### Lattice parameter a and band gap of crystals of space group Fm-3m that contain oxygen

Calculated lattice parameter a and band gap of 14 crystals of space group Fm-3m that contain oxygen are given below. Method: LAK. Program: VASP 6.6.1.

| crystal | a (Å) | band gap (eV) |
|---|---|---|
| BaSn2PbO6 | 8.265 | 1.97 |
| NaNdZr2O6 | 8.294 | 0.00 |
| La2YAlO6 | 8.101 | 3.36 |
| Ba2ScNbO6 | 8.344 | 3.21 |
| WMoO6 | 7.634 | 0.63 |
| Ca2ZrPbO6 | 8.367 | 3.25 |
| Ba2LaNbO6 | 8.799 | 3.56 |
| Ba2NbInO6 | 8.416 | 3.90 |
| La2AlRuO6 | 7.824 | 0.00 |
| BaSrTi2O6 | 7.992 | 2.31 |
| Sr2TiSnO6 | 8.028 | 3.58 |
| Ca2ZrTiO6 | 8.018 | 3.10 |
| Ba2ScTaO6 | 8.312 | 3.76 |
| Sr2ZrFeO6 | 7.947 | 0.00 |

Ba2LaNbO6 has the largest lattice parameter a in the table (8.799 Å), WMoO6 the smallest (7.634 Å). In most cases, the larger the band gap, the larger the lattice parameter a. One exception: BaSrTi2O6, with band gap 2.31 eV, has a lattice parameter a of 7.992 Å, while NaNdZr2O6, with band gap 0.00 eV, has 8.294 Å. So BaSrTi2O6 has the larger band gap but its lattice parameter a is smaller. The 3 crystals that contain niobium have a mean lattice parameter a of 8.520 Å, the others one of 8.071 Å.